# Films with (110) faces: ionisation energy, electron affinity and band gap

This entry collects ionisation energy, electron affinity and band gap for 10 films with (110) faces. None of the values is measured: I calculated all of them in VASP 6.6.1 with HSE06. Before these calculations I relaxed the crystal structures with a different method, PBEsol.

| crystal | crystal structure | film | ionisation energy (eV) | electron affinity (eV) | band gap (eV) |
|---|---|---|---|---|---|
| Ga2SbP(110) | – | 9 Å, P at the surface | 5.224 | 4.1 | 1.1 |
| BP(110) | zinc blende | 14.4 Å | 5.960 | 4.8 | 1.1 |
| HgSe(110) | zinc blende | 8.8 Å | 5.766 | 4.5 | 1.3 |
| InAs(110) | – | 11 Å, As at the surface | 5.240 | 3.9 | 1.3 |
| AlCuTe2(110) | I-42d | 8.5 Å | 5.616 | 4.0 | 1.6 |
| PbSe(110) | rock salt | 8.6 Å | 5.024 | 3.4 | 1.6 |
| CdO(110) | zinc blende | 5.4 Å | 6.372 | 4.4 | 1.9 |
| AlN(110) | rock salt | 21.5 Å | 5.408 | 3.0 | 2.4 |
| K2AgF3(110) | – | 11 Å, Ag at the surface | 7.570 | 3.7 | 3.9 |
| MgF2(110) | – | 10 Å, F at the surface | 10.369 | 2.3 | 8.0 |

On the whole, the band gap is smaller where the electron affinity is larger. The tendency does not hold for CdO(110) and InAs(110): with 4.4 eV the electron affinity of CdO(110) is larger than the 3.9 eV of InAs(110), while the band gap of CdO(110), 1.9 eV, is larger than that of InAs(110), 1.3 eV.